### Films with (10-10) faces, calculated net spin moment per atom and mean nearest-neighbour distance

The net spin moment per atom and mean nearest-neighbour distance of 12 films with (10-10) faces in this table come from PBEsol calculations in Quantum ESPRESSO.

| crystal | crystal structure | film | net moment per atom (μB) | mean nearest-neighbour distance (Å) |
|---|---|---|---|---|
| Ti2CrN3(10-10) | P-3m1 | 5.1 Å | 0.13 | 1.89 |
| TaCrC2(10-10) | R-3m | 5.3 Å | 0.06 | 1.93 |
| CoCu(10-10) | NiAs type | 6.4 Å | 0.83 | 2.40 |
| NiCu(10-10) | R-3m | 5.7 Å | 0.14 | 2.41 |
| CoPd(10-10) | R-3m | 5.3 Å | 1.15 | 2.45 |
| NiPd(10-10) | R-3m | 3.8 Å | 0.58 | 2.45 |
| MnFeTe2(10-10) | P-3m1 | 7.0 Å | 1.25 | 2.54 |
| BaMoS3(10-10) | P6_3/mmc | 11.5 Å | 0.25 | 2.57 |
| Cr3Te2S(10-10) | – | 10 Å, S at the surface | 1.91 | 2.67 |
| CrPdSb2(10-10) | P-3m1 | 14.1 Å | 0.76 | 2.70 |
| MnPdTe2(10-10) | P-3m1 | 10.7 Å | 0.90 | 2.74 |
| CrTe(10-10) | NiAs type | 3.5 Å | 1.97 | 2.77 |

- The largest net spin moment per atom belongs to CrTe(10-10) (1.97 μB), the smallest to TaCrC2(10-10) (0.06 μB).
- A larger mean nearest-neighbour distance is mostly found in crystals whose net spin moment per atom is larger.
- CoCu(10-10) does not fit this trend. Its net spin moment per atom is larger than that of BaMoS3(10-10) (0.83 μB against 0.25 μB), yet its mean nearest-neighbour distance is smaller (2.40 Å against 2.57 Å).